Crystals of space group P1: formation energy, density, volume per atom and band gap

This update covers 11 crystals of space group P1, with the formation energy, density, volume per atom and band gap of each calculated with PBEsol in VASP 6.6.1.

| crystal | formation energy (eV/atom) | density (g/cm³) | volume per atom (Å³) | band gap (eV) |
|---|---|---|---|---|
| HfTiV2O8 | -2.88 | 6.12 | 10.32 | 0.000 |
| AlGa3Pb2O8 | -1.93 | 6.22 | 14.84 | 3.551 |
| Ti3GeN4O2 | -1.57 | 3.19 | 15.83 | 2.228 |
| Na8GeSnO6 | -1.46 | 3.06 | 15.98 | 1.784 |
| MgZn3Si4N8 | -1.03 | 4.45 | 10.37 | 3.429 |
| Al10GaInP6N6 | -0.63 | 3.30 | 15.19 | 0.000 |
| Ga2HgS4 | -0.54 | 5.07 | 21.91 | 1.052 |
| Ge3SnSe2S6 | -0.31 | 3.75 | 25.37 | 1.817 |
| Sn4Se7S | -0.27 | 4.89 | 29.99 | 1.052 |
| ZnCu2SnTe3S | -0.24 | 5.88 | 25.62 | 0.000 |
| Hg2GeSnSb3P | 0.07 | 6.81 | 30.12 | 0.000 |

As a rough rule here, the larger the volume per atom, the higher the formation energy. A case that breaks the pattern is Ti3GeN4O2 next to MgZn3Si4N8. Its volume per atom is larger, 15.83 Å³ compared with 10.37 Å³, and still its formation energy is lower, -1.57 eV/atom compared with -1.03 eV/atom.